The table lists band gaps for 10 crystals of space group P6_3/mmc that contain oxygen, calculated with LDA in SIESTA. Structures were relaxed beforehand with PBEsol. The mean atomic mass is fixed by the formula and is not a result of the runs.

```
crystal	mean atomic mass (u)	band gap (eV)
InAuO2	85.9	0.00
KAuO	84.0	0.00
NiAuO2	71.9	0.00
KAgO	54.3	0.00
ScInO3	41.6	2.05
KCuO	39.5	0.00
AlInO3	38.0	2.26
LiNbO2	33.0	1.65
Zn2Al2O5	29.4	2.28
KLiO2	19.5	2.43
```

A higher mean atomic mass generally goes with a smaller band gap here, though not in every case. Compare ScInO3 and KCuO. ScInO3 has a higher mean atomic mass (41.6 u vs 39.5 u), but its band gap is larger: 2.05 eV vs 0.00 eV. Crystals that contain gold (3 of them) average 0.00 eV in band gap. The others average 1.52 eV.